### Computed values for single layers that contain chlorine: minimum direct gap and ionisation energy

For 6 single layers that contain chlorine, we collect here the minimum direct gap and ionisation energy as calculated with HSE03 using VASP. We used crystal structures relaxed earlier with PBE.

```
crystal  minimum direct gap (eV)  ionisation energy (eV)
GeSnCl4                     3.50                     7.3
HgSnCl4                     2.95                     7.4
ScCl3                       5.24                     9.0
CrCl3                       3.82                     8.5
FeCl3                       2.77                     8.6
CdSnCl4                     4.17                     7.3
```

Among these crystals, ScCl3 has the largest minimum direct gap at 5.24 eV, while FeCl3 has the smallest at 2.77 eV. No obvious connection between the minimum direct gap and the ionisation energy emerges from these values.